# Table of distance to the site's neighbours and change in volume per atom: point defects in crystals that contain arsenic

This table holds calculated distance to the site's neighbours and change in volume per atom for 14 point defects in crystals that contain arsenic. The calculations were done in VASP at the PBEsol level.

```
crystal,crystal structure,defect,mean distance to neighbours (Å),change in volume (%)
AlGaIn2As4,P-42m,"Fe-doped, cell of 32 atoms",2.380,-2.0
TaAs2,C2/m,12.5% P,2.658,-1.4
In6As5N,P31m,"Ga-doped, cell of 36 atoms",1.969,-1.4
OsAs2,Pnnm,"Mn-doped, +0.5% biaxial strain in the (010) plane, cell of 24 atoms",2.425,-0.3
AlGa3Sb2As2,R3m,12.5% Ge,2.441,-0.2
Al2InSb2As,P3m1,"Sn-doped, cell of 24 atoms",2.656,0.1
AlGa5As4P2,Pm,25% Ge,2.444,0.2
AlIn2SbAs2,P3m1,"12.5% Mg, −1.6% biaxial strain in the (0001) plane",2.612,0.3
AlInAsP,R3m,"S-doped, cell of 32 atoms",2.561,0.4
Al2SbAs,P-4m2,"Cd-doped, cell of 32 atoms",2.680,0.8
NbSiAs,P4/nmm,"Zr-doped, cell of 24 atoms",2.723,1.3
AlAs,Cmc2_1,"Sn-doped, −1% biaxial strain in the (10-10) plane, cell of 32 atoms",2.658,1.3
Ga6Sb5As,Cm,"Sn-doped, cell of 36 atoms",2.821,1.8
Al4AsP3,R3m,16.7% Te,2.692,4.3
```

As a rule, the change in volume per atom is larger where the distance to the site's neighbours is larger, though the rule is not strict. Compare TaAs2 with 12.5% P with AlGa5As4P2 with 25% Ge. The distance to the site's neighbours of TaAs2 with 12.5% P is larger (2.658 Å against 2.444 Å), while its change in volume per atom is smaller (-1.4 % against 0.2 %), contrary to the tendency.